**Density and mean nearest-neighbour distance: calculated values for crystals that contain tin**

For 13 crystals that contain tin, the density and mean nearest-neighbour distance were calculated with LDA in VASP 6.6.1. The results are listed in the table below. Unlike the calculated properties, the mean atomic mass requires nothing beyond the formula.

```
crystal        structure  density (g/cm³)  mean atomic mass (u)  mean nearest-neighbour distance (Å)
Ag5AuSn6           P-3m1             9.20                 120.7                                2.774
GeSnTe2              R3m             6.65                 111.6                                2.962
Sn2TeSe           P4/mmm             6.57                 111.0                                3.033
HfSnSe4            P-3m1             7.03                 102.2                                2.668
CoSn           CsCl type            10.15                  88.8                                2.663
Ge3Sn              Fm-3m             6.94                  84.1                                2.968
Sn2SeS3             P3m1             5.05                  68.8                                2.592
Mg2SiSnAs4           I-4             4.13                  61.9                                2.441
NbSn3S8            P-3m1             4.58                  58.8                                2.511
LiAlSn      half-Heusler             4.02                  50.9                                2.736
NaLaSn2O6          Fm-3m             6.44                  49.5                                2.164
CaSnO3              Pnma             5.70                  41.4                                2.101
Cr3SnO8             C2/m             5.72                  33.6                                1.885
```

The mean nearest-neighbour distance is largest for Sn2TeSe (3.033 Å) and smallest for Cr3SnO8 (1.885 Å). Crystals with a higher mean atomic mass tend to have a larger mean nearest-neighbour distance. Compare Sn2SeS3 (mean atomic mass 68.8 u, mean nearest-neighbour distance 2.592 Å) with LiAlSn (mean atomic mass 50.9 u, mean nearest-neighbour distance 2.736 Å). The mean atomic mass is higher for Sn2SeS3, but the mean nearest-neighbour distance is smaller, contrary to the tendency.

Volumes calculated with LDA are usually slightly smaller than measured ones. The densities are correspondingly slightly too high.